## Maximum atomic spin moment and maximum gap near the Fermi level of point defects in crystals that contain zinc

For 9 point defects in crystals that contain zinc, the maximum atomic spin moment and maximum gap near the Fermi level were calculated with HSE06 using VASP, and the results are given below. The crystal structures were relaxed beforehand with r2SCAN.

| crystal | crystal structure | defect | max. spin moment of an atom (μB) | max. gap near the Fermi level (eV) |
|---|---|---|---|---|
| ZnAlGaO4 | Imma | Li-doped, cell of 28 atoms | 0.2 | 4.7 |
| Ba2ZnGe2O7 | P-42_1m | Ba vacancy, cell of 23 atoms | 0.3 | 4.0 |
| ZnGa2O4 | spinel | Ga vacancy, cell of 27 atoms | 0.4 | 2.1 |
| ScZnGaO4 | R3m | Zn vacancy, cell of 27 atoms | 0.5 | 2.6 |
| MgZnO2 | P-6m2 | 25% N | 0.5 | 2.1 |
| Mg2ZnO3 | P-6m2 | Cu-doped, cell of 36 atoms | 0.7 | 3.3 |
| ZnTe | zinc blende | Ru-doped, cell of 32 atoms | 1.7 | 1.4 |
| ZnS | P6_3mc | Rh-doped, cell of 36 atoms | 1.9 | 1.8 |
| Cu2ZnSnS4 | I-4 | Cr-doped, cell of 32 atoms | 3.7 | 0.3 |

Across the table, the maximum gap near the Fermi level tends to be smaller in crystals whose maximum atomic spin moment is larger. The tendency does not hold for Cu-doped Mg2ZnO3 and the Ga vacancy in ZnGa2O4. Although the maximum atomic spin moment of Cu-doped Mg2ZnO3, 0.7 μB, is larger than that of the Ga vacancy in ZnGa2O4, 0.4 μB, its maximum gap near the Fermi level of 3.3 eV is larger than the 2.1 eV of the Ga vacancy in ZnGa2O4.